## Computed minimum direct gaps for crystals with the wurtzite structure

Calculated with PBE in GPAW 26.7.0, the minimum direct gaps of 6 crystals with the wurtzite structure are summarized in the following table. For the geometries, we relied on an earlier relaxation with LDA. The mean atomic mass is not a calculated quantity but follows directly from the chemical formula.

```json
[
  {"crystal": "AlAs", "minimum direct gap (eV)": 1.86, "mean atomic mass (u)": 51.0},
  {"crystal": "GaSb", "minimum direct gap (eV)": 0.22, "mean atomic mass (u)": 95.7},
  {"crystal": "AlSb", "minimum direct gap (eV)": 1.10, "mean atomic mass (u)": 74.4},
  {"crystal": "AlN", "minimum direct gap (eV)": 4.30, "mean atomic mass (u)": 20.5},
  {"crystal": "CdSe", "minimum direct gap (eV)": 0.73, "mean atomic mass (u)": 95.7},
  {"crystal": "AlP", "minimum direct gap (eV)": 2.51, "mean atomic mass (u)": 29.0}
]
```

At 4.30 eV, the minimum direct gap of AlN is the largest in the table. That of GaSb, 0.22 eV, is the smallest. A larger minimum direct gap mostly goes together with a lower mean atomic mass. Moving down the group in the series AlN 4.30 eV, AlP 2.51 eV, AlAs 1.86 eV, AlSb 1.10 eV, the minimum direct gap falls at every step.